I calculated the density of states near the Fermi level, change in volume per atom and distance to the site's neighbours of 18 point defects in crystals that contain carbon with PBEsol in the unnamed plane-wave code and list the results in the table below.

```
crystal	crystal structure	defect	DOS within 0.4 eV of the Fermi level (states/eV per atom)	change in volume (%)	mean distance to neighbours (Å)
NbSi3C4	P3m1	N-doped, cell of 32 atoms	0.252	-0.608	1.9536
Ga2Mo2C	P6_3/mmc	25% V	0.464	-2.659	2.0136
GeSn2C	P-4m2	Al-doped, cell of 32 atoms	0.242	-1.865	2.2775
GaMo2C	P6_3/mmc	Si-doped, cell of 32 atoms	0.569	-0.395	2.8475
Zr2W2C3	R3m	Cl-doped, cell of 28 atoms	0.378	3.525	2.5069
Nb2Si3C5	Imm2	4% B	0.430	0.552	2.0806
Ni3C	R-3c	Pt-doped, cell of 32 atoms	0.591	1.885	1.9948
Ti2CN	C2/m	12.5% O	0.323	0.233	2.1854
Ta3NbC4	Cmmm	Mo-doped, cell of 32 atoms	0.333	-0.421	2.2134
WMoC2	Pmm2	12.5% Nb	0.228	0.666	2.2241
Mo2C	P-31m	Si-doped, cell of 27 atoms	0.593	3.207	2.4452
Fe3C	Pnma	Co-doped, cell of 32 atoms	0.958	0.041	1.9458
Si2Ge2SnC	Cm	16.7% Bi	0.218	0.952	2.3388
Ti3AlC	Pm-3m	Ga-doped, cell of 40 atoms	0.654	-0.205	2.9127
Hf4TiC2N3	R3m	Zr-doped, cell of 30 atoms	0.253	0.300	2.3071
HfTa4Nb2C7	R3m	14.3% P	0.381	6.265	2.6083
TaW2C	R-3m	Al-doped, cell of 28 atoms	0.508	-0.788	2.9315
Hf4TiC5	R-3m	5% B	0.171	0.489	2.2979
```

In these data, knowing the distance to the site's neighbours of a crystal says little about its density of states near the Fermi level. The 3 crystals that contain hafnium have a mean density of states near the Fermi level of 0.268 states/eV per atom, against 0.449 states/eV per atom for the rest.